Below you will find 15 films that contain chromium. Their work function, density of states near the Fermi level and net spin moment per atom were calculated with PBE, and SIESTA was the program used. One detail to keep in mind is that the crystal structures were relaxed with PBEsol before these calculations were made.

| crystal | crystal structure | film | work function (eV) | DOS within 0.2 eV of the Fermi level (states/eV per atom) | net moment per atom (μB) |
|---|---|---|---|---|---|
| Sr2CrO4(001) | I4/mmm | 12.5 Å | 2.177 | 0.390 | 0.29 |
| Nb2CrCN2(001) | Immm | 18.4 Å | 3.113 | 0.450 | 0.39 |
| TiCrN2(110) | P4/mmm | 8.3 Å | 3.147 | 0.344 | 0.68 |
| BaCr2As2(101) | I4/mmm | 3.8 Å | 3.630 | 0.290 | 1.60 |
| CrSn2(0001) | P6_222 | 12.4 Å | 3.913 | 0.701 | 1.03 |
| CrW2MoN4(010) | Cm | 4.2 Å | 3.959 | 0.616 | 0.11 |
| CrSb2(001) | Pnnm | 7.9 Å | 4.145 | 0.571 | 1.08 |
| Cr3Te2Se(11-20) | P-6m2 | 7.6 Å | 4.210 | 0.353 | 2.00 |
| CrFeTe2(10-10) | P-3m1 | 3.5 Å | 4.215 | 0.569 | 1.49 |
| MnCrNiPd(110) | – | 8 Å, Cr at the surface | 4.231 | 1.071 | 2.10 |
| MnCrTe2(10-10) | P-3m1 | 10.6 Å | 4.425 | 0.551 | 1.89 |
| CrFeSi2(001) | P2_1 | 13.5 Å | 4.436 | 0.757 | 0.34 |
| CrPtTe4(10-10) | P-3m1 | 13.7 Å | 4.973 | 0.484 | 0.44 |
| TaCrO4(010) | Cmmm | 9.8 Å | 5.239 | 0.161 | 0.50 |
| CrO2(100) | P4_2/mnm | 8.8 Å | 5.886 | 0.360 | 0.67 |

- Looking down the column, MnCrNiPd(110) has the largest net spin moment per atom in the table (2.10 μB), while CrW2MoN4(010) has the smallest (0.11 μB).
- It is worth checking whether net spin moment per atom and work function are related. For these crystals, no clear link can be seen.
- Of the crystals listed, 3 contain nitrogen. Their mean net spin moment per atom is 0.39 μB, while the others have a mean of 1.12 μB.